**Computed net spin moment per atom, density, band gap and density of states near the Fermi level for crystals that contain oxygen**

For 8 crystals that contain oxygen, the net spin moment per atom, density, band gap and density of states near the Fermi level were calculated with PBE, using VASP, and are collected in the table.

```json
[
  {"crystal": "FeRuBi2O6 (Cm)", "net moment per atom (μB)": 0.581, "density (g/cm³)": 8.223, "band gap (eV)": 0.0, "DOS within 0.2 eV of the Fermi level (states/eV per atom)": 0.535},
  {"crystal": "Co2TeO (C2/m)", "net moment per atom (μB)": 0.001, "density (g/cm³)": 7.779, "band gap (eV)": 0.0, "DOS within 0.2 eV of the Fermi level (states/eV per atom)": 0.980},
  {"crystal": "Ba2NbRuO6 (Fm-3m)", "net moment per atom (μB)": 0.100, "density (g/cm³)": 6.943, "band gap (eV)": 0.0, "DOS within 0.2 eV of the Fermi level (states/eV per atom)": 0.344},
  {"crystal": "Fe2NiNO (I4mm)", "net moment per atom (μB)": 1.378, "density (g/cm³)": 6.505, "band gap (eV)": 0.0, "DOS within 0.2 eV of the Fermi level (states/eV per atom)": 0.829},
  {"crystal": "BaCaRu2O6 (Amm2)", "net moment per atom (μB)": 0.374, "density (g/cm³)": 6.253, "band gap (eV)": 0.0, "DOS within 0.2 eV of the Fermi level (states/eV per atom)": 0.458},
  {"crystal": "Ba2NbFeO6 (P4/mmm)", "net moment per atom (μB)": 0.426, "density (g/cm³)": 6.238, "band gap (eV)": 0.0, "DOS within 0.2 eV of the Fermi level (states/eV per atom)": 0.242},
  {"crystal": "Zn3CuO4 (Amm2)", "net moment per atom (μB)": 0.121, "density (g/cm³)": 5.473, "band gap (eV)": 0.0, "DOS within 0.2 eV of the Fermi level (states/eV per atom)": 0.388},
  {"crystal": "Ca2NbVO6 (P4/mmm)", "net moment per atom (μB)": 0.163, "density (g/cm³)": 4.354, "band gap (eV)": 0.0, "DOS within 0.2 eV of the Fermi level (states/eV per atom)": 0.292}
]
```

Where the density of states near the Fermi level is higher, the density is usually higher too. An exception is seen for BaCaRu2O6 and Ba2NbRuO6: BaCaRu2O6 has the higher density of states near the Fermi level of the two (0.458 states/eV per atom against 0.344 states/eV per atom), yet its density is lower (6.253 g/cm³ against 6.943 g/cm³). The highest density in the table is found for FeRuBi2O6 (8.223 g/cm³), the lowest for Ca2NbVO6 (4.354 g/cm³). Among the listed crystals, 3 contain ruthenium. Their mean density is 7.140 g/cm³, compared with 6.070 g/cm³ for the rest.